**Results for the band gaps of crystals of four elements**

For 11 crystals of four elements, the band gaps were computed at the LDA+U level with Quantum ESPRESSO 7.5. The values are given in the table. Prior to these calculations, the structures were relaxed with PBEsol. Values of the mean atomic mass were taken from the formula of each crystal rather than from the calculations.

| crystal | structure | mean atomic mass (u) | band gap (eV) |
|---|---|---|---|
| BaSrPb2O6 | Imm2 | 73.53 | 0.38 |
| TaNb2VS10 | Cm | 52.74 | 0.00 |
| Ba2ZrTiO6 | P4/mmm | 50.97 | 2.14 |
| Sr2HfTiO6 | P4/mmm | 49.76 | 2.13 |
| Be4CdSe3S2 | I-4m2 | 44.95 | 1.93 |
| BaTi2SnO6 | Pmm2 | 44.78 | 1.60 |
| Ca2NiWO6 | Fm-3m | 41.87 | 2.08 |
| MgZnCdO3 | Cm | 41.68 | 0.83 |
| BaSrTi2O6 | Fm-3m | 41.67 | 2.00 |
| Zn2InPN4 | I-4 | 41.57 | 1.58 |
| CuSbS2O8 | Pm | 31.45 | 0.94 |

We found no systematic connection between the mean atomic mass and the band gap here.